Films that contain zinc: ionisation energy, minimum direct gap and electron affinity

Here you will find 15 films that contain zinc, each with its ionisation energy, minimum direct gap and electron affinity as calculated in GPAW at the HSE06@PBE level. All calculations start from structures that had already been relaxed with r2SCAN.

```json
[
  {"crystal": "ZnCdHgTe3(010)", "crystal structure": "Imm2", "film": "4.5 Å", "ionisation energy (eV)": 5.6, "minimum direct gap (eV)": 2.30, "electron affinity (eV)": 3.32},
  {"crystal": "Zn2TeSe(11-20)", "crystal structure": "P3m1", "film": "8.4 Å", "ionisation energy (eV)": 6.0, "minimum direct gap (eV)": 2.73, "electron affinity (eV)": 3.30},
  {"crystal": "ZnS(11-20)", "crystal structure": "wurtzite", "film": "3.8 Å", "ionisation energy (eV)": 7.2, "minimum direct gap (eV)": 4.31, "electron affinity (eV)": 2.85},
  {"crystal": "ZnPbS2(11-20)", "crystal structure": "R3m", "film": "3.9 Å", "ionisation energy (eV)": 5.9, "minimum direct gap (eV)": 2.88, "electron affinity (eV)": 3.04},
  {"crystal": "MgZnO2(11-20)", "crystal structure": "P3m1", "film": "9.8 Å", "ionisation energy (eV)": 7.2, "minimum direct gap (eV)": 3.87, "electron affinity (eV)": 3.30},
  {"crystal": "Mg2Zn4Te3S3(010)", "crystal structure": "Cm", "film": "6.2 Å", "ionisation energy (eV)": 6.4, "minimum direct gap (eV)": 3.39, "electron affinity (eV)": 3.12},
  {"crystal": "Zn2CdS3(110)", "crystal structure": "Cmc2_1", "film": "5.8 Å", "ionisation energy (eV)": 6.8, "minimum direct gap (eV)": 3.39, "electron affinity (eV)": 3.41},
  {"crystal": "MgZn2Te3(11-20)", "crystal structure": "P3m1", "film": "4.4 Å", "ionisation energy (eV)": 6.1, "minimum direct gap (eV)": 3.34, "electron affinity (eV)": 2.75},
  {"crystal": "ZnSnAsP(010)", "crystal structure": "Cc", "film": "4.1 Å", "ionisation energy (eV)": 5.6, "minimum direct gap (eV)": 1.97, "electron affinity (eV)": 3.99},
  {"crystal": "MgZnTe2(11-20)", "crystal structure": "R3m", "film": "6.6 Å", "ionisation energy (eV)": 5.9, "minimum direct gap (eV)": 2.83, "electron affinity (eV)": 3.27},
  {"crystal": "ZnCd2SeS2(100)", "crystal structure": "I-4m2", "film": "8.1 Å", "ionisation energy (eV)": 6.4, "minimum direct gap (eV)": 2.39, "electron affinity (eV)": 3.96},
  {"crystal": "Zn2SnO4(010)", "crystal structure": "Pbam", "film": "14.6 Å", "ionisation energy (eV)": 7.6, "minimum direct gap (eV)": 3.13, "electron affinity (eV)": 4.47},
  {"crystal": "Zn5HgTe6(010)", "crystal structure": "Cm", "film": "19.5 Å", "ionisation energy (eV)": 5.5, "minimum direct gap (eV)": 1.88, "electron affinity (eV)": 3.61},
  {"crystal": "MgZn2O3(010)", "crystal structure": "Imm2", "film": "4.8 Å", "ionisation energy (eV)": 7.3, "minimum direct gap (eV)": 3.93, "electron affinity (eV)": 3.71},
  {"crystal": "SrZn2N2(11-20)", "crystal structure": "P-3m1", "film": "3.6 Å", "ionisation energy (eV)": 3.9, "minimum direct gap (eV)": 1.39, "electron affinity (eV)": 2.51}
]
```

Zn2SnO4(010) has the highest ionisation energy in the table, at 7.6 eV, and SrZn2N2(11-20) the lowest, at 3.9 eV. A higher ionisation energy tends to come with a larger minimum direct gap in this table. It does not hold for ZnCd2SeS2(100) and ZnPbS2(11-20). Here the crystal with the higher ionisation energy, ZnCd2SeS2(100) (6.4 eV against 5.9 eV), is also the one whose minimum direct gap is smaller (2.39 eV against 2.88 eV). Splitting the table helps here: 3 crystals contain oxygen, with a mean ionisation energy of 7.4 eV, against 5.9 eV for the others.